Gap between filled and empty levels, distance to the site's neighbours and maximum atomic spin moment in a set of sulfur-doped crystals

This table covers 15 sulfur-doped crystals. For each crystal it gives the gap between filled and empty levels, distance to the site's neighbours and maximum atomic spin moment. The values come from calculations with PBE, run in the unnamed code.

\begin{tabular}{lrrrrr}
\hline
crystal & crystal structure & defect & gap between filled and empty levels (eV) & mean distance to neighbours (Å) & max. spin moment of an atom (μB) \\
\hline
BaIF & P4/nmm & S-doped, cell of 24 atoms & 0.50 & 3.97 & 0.77 \\
LaClO & P4/nmm & S-doped, cell of 48 atoms & 0.47 & 3.49 & 0.62 \\
Pb2BrClF2 & P4mm & S-doped, cell of 24 atoms & 0.53 & 3.14 & 0.69 \\
SrHBr & P4/nmm & S-doped, cell of 48 atoms & 0.54 & 3.08 & 0.52 \\
BaSrCa2N2Cl2 & R3m & S-doped, cell of 32 atoms & 0.00 & 2.95 & 0.29 \\
NaLiBrCl & R3m & S-doped, −1.5\% biaxial strain in the (0001) plane, cell of 28 atoms & 0.00 & 2.73 & 0.50 \\
ScCl3 & – & S-doped, sheet, cell of 32 atoms & 0.91 & 2.56 & 0.60 \\
Cs2SnI6 & Fm-3m & S-doped, cell of 36 atoms & 0.00 & 2.43 & 0.40 \\
Mn3O4 & I4\_1/amd & S-doped, cell of 28 atoms & 0.00 & 2.30 & 3.93 \\
LiF & rock salt & S-doped, cell of 54 atoms & 0.00 & 2.29 & 0.47 \\
Cs2PtCl6 & Fm-3m & S-doped, cell of 36 atoms & 0.00 & 2.28 & 0.46 \\
AuBr & Fddd & S-doped, +2\% biaxial strain in the (110) plane, cell of 32 atoms & 0.33 & 2.24 & 0.35 \\
Si2N2O & Cmc2\_1 & S-doped, cell of 40 atoms & 0.95 & 2.23 & 0.11 \\
Si3N4 & P31c & S-doped, cell of 28 atoms & 0.54 & 2.22 & 0.09 \\
AgHF2 & R-3m & S-doped, cell of 32 atoms & 0.00 & 1.75 & 0.14 \\
\hline
\end{tabular}

The largest maximum atomic spin moment belongs to S-doped Mn3O4. The smallest maximum atomic spin moment belongs to S-doped Si3N4. The table shows a tendency. The maximum atomic spin moment mostly grows with the distance to the site's neighbours.

Compare S-doped SrHBr with S-doped Mn3O4. The distance to the site's neighbours is larger for S-doped SrHBr (3.08 Å against 2.30 Å). The maximum atomic spin moment is smaller for S-doped SrHBr (0.52 μB against 3.93 μB). This runs against the tendency. Compare S-doped Mn3O4 with S-doped LiF. Their distance to the site's neighbours is close, at 2.30 Å and 2.29 Å. Their maximum atomic spin moment is clearly different, at 3.93 μB and 0.47 μB.